# Density of states near the Fermi level and work function of films that contain molybdenum

Calculations with r2SCAN in VASP 6.6.1 gave density of states near the Fermi level and work function for 12 films that contain molybdenum, as tabulated below. Structural relaxation was done separately, with PBEsol, before these runs.

\begin{tabular}{lrrrr}
\hline
crystal & crystal structure & film & DOS within 0.2 eV of the Fermi level (states/eV per atom) & work function (eV) \\
\hline
TaMo(100) & Cmmm & 6.4 Å & 1.563 & 3.885 \\
ReMo2(100) & Fmmm & 4.7 Å & 1.221 & 4.024 \\
NbMo(100) & P2/m & 3.7 Å & 1.064 & 3.755 \\
Ru3Mo(0001) & P6\_3/mmc & 6.5 Å & 1.009 & 4.833 \\
NbMo2(010) & Fmmm & 6.8 Å & 0.963 & 4.698 \\
MoP(11-20) & P6\_3/mmc & 6.4 Å & 0.808 & 4.573 \\
Mo2As2O(0001) & R-3m & 18.9 Å & 0.799 & 4.792 \\
Cr2MoB3(001) & – & 9 Å, Mo at the surface & 0.686 & 4.168 \\
TiMoN2(11-20) & P-6m2 & 7.0 Å & 0.602 & 3.320 \\
MoSi2(001) & – & 8 Å, Si at the surface & 0.425 & 4.596 \\
Al12Mo(001) & Im-3 & 7.5 Å & 0.371 & 4.144 \\
MoN(11-20) & WC type & 5.7 Å & 0.350 & 4.402 \\
\hline
\end{tabular}

Values of work function range from 3.320 eV for TiMoN2(11-20) to 4.833 eV for Ru3Mo(0001). Across these crystals, density of states near the Fermi level and work function vary without a clear connection.